Crystals that contain bismuth: calculated effective hole mass and minimum direct gap

Below are calculated values of the effective hole mass and minimum direct gap for 6 crystals that contain bismuth. The method is TASK, and the program is GPAW 26.7.0. Before these calculations, the structures were relaxed with r2SCAN.

| crystal | structure | hole mass (mₑ) | minimum direct gap (eV) |
|---|---|---|---|
| NaMnBi | P4/nmm | 0.32 | 1.6 |
| LiBiTe2 | R-3m | 1.08 | 2.0 |
| TaRuBi | half-Heusler | 0.55 | 1.4 |
| Cs2AgBiBr6 | Fm-3m | 0.40 | 3.3 |
| SrAl2Bi2 | P6_3/mmc | 0.13 | 0.5 |
| TlBiSe2 | R-3m | 0.21 | 1.0 |

At the top of the range in minimum direct gap stands Cs2AgBiBr6, with 3.3 eV. At the bottom stands SrAl2Bi2, with 0.5 eV. The table shows a link between the two properties. A larger effective hole mass mostly comes with a larger minimum direct gap. The tendency fails for LiBiTe2 and Cs2AgBiBr6. Of the two, LiBiTe2 has the larger effective hole mass, with 1.08 mₑ against 0.40 mₑ. But the minimum direct gap of LiBiTe2 is smaller: 2.0 eV against 3.3 eV.